The table lists the static permittivity and birefringence of 14 crystals of space group P-3m1 that contain fluorine, calculated with PBEsol in VASP 6.6.1.

| crystal | static relative permittivity | birefringence, extraordinary less ordinary index |
|---|---|---|
| ZnCd2F6 | 19.9 | 0.01 |
| MgCd2F6 | 15.7 | 0.00 |
| K2SnF6 | 9.0 | -0.01 |
| Cs2TiF6 | 8.1 | -0.03 |
| K2GeF6 | 7.5 | -0.01 |
| Cs2SnF6 | 7.2 | -0.02 |
| K2PtF6 | 7.0 | -0.05 |
| Cs2GeF6 | 6.9 | -0.02 |
| Al2InF9 | 6.6 | 0.01 |
| Cs2PtF6 | 6.4 | -0.04 |
| Rb2PtF6 | 6.3 | -0.04 |
| AlIn2F9 | 6.2 | 0.00 |
| AlGa2F9 | 5.9 | 0.00 |
| Al2GaF9 | 5.3 | 0.00 |

The highest static permittivity in the table belongs to ZnCd2F6 (19.9), the lowest to Al2GaF9 (5.3). In this table, static permittivity and birefringence show no clear relation.

Compare K2PtF6 and Cs2GeF6: static permittivity 7.0 and 6.9, birefringence -0.05 and -0.02. Similar in one, clearly apart in the other. Going down the group gives no monotonic change in static permittivity: K2PtF6 7.0, Rb2PtF6 6.3, Cs2PtF6 6.4.